Table of gap between filled and empty levels and defect formation energy for argon interstitials

Below are 13 argon interstitials with their gap between filled and empty levels and defect formation energy. I computed every value in VASP 6.6.1 at the r2SCAN level.

| crystal | crystal structure | defect | gap between filled and empty levels (eV) | defect formation energy (eV) |
|---|---|---|---|---|
| SrGa2Se4 | Cccm | Ar interstitial, cell of 29 atoms | 2.269 | 0.6 |
| AlInP2 | P-4m2 | Ar interstitial, cell of 33 atoms | 1.855 | 5.0 |
| KBiS2 | R-3m | Ar interstitial, cell of 29 atoms | 1.851 | 2.3 |
| Al2Ga3InN6 | P3m1 | Ar interstitial, cell of 37 atoms | 1.468 | 7.2 |
| Zn4TeSe2S | I-42m | Ar interstitial, cell of 33 atoms | 1.342 | 3.9 |
| YSc2InN4 | Pmmm | Ar interstitial, cell of 33 atoms | 1.199 | 9.8 |
| KMgBi | P4/nmm | Ar interstitial, cell of 25 atoms | 1.003 | 1.2 |
| SiGe | wurtzite | Ar interstitial, cell of 37 atoms | 0.643 | 4.6 |
| AlIn4As4P | Cm | Ar interstitial, cell of 31 atoms | 0.628 | 3.4 |
| AlIn2P3 | P3m1 | Ar interstitial, cell of 25 atoms | 0.429 | 4.7 |
| Cd3TeSeS | P3m1 | Ar interstitial, cell of 25 atoms | 0.397 | 2.3 |
| GaSb | zinc blende | Ar interstitial, cell of 33 atoms | 0.381 | 3.3 |
| InAs | wurtzite | Ar interstitial, cell of 37 atoms | 0.138 | 2.4 |

I find the largest gap between filled and empty levels for the Ar interstitial in SrGa2Se4 (2.269 eV) and the smallest gap between filled and empty levels for the Ar interstitial in InAs (0.138 eV). In this table I see no clear relation between the gap between filled and empty levels and the defect formation energy. These are neutral defects. Any atom added or removed is taken from or given to the pure element.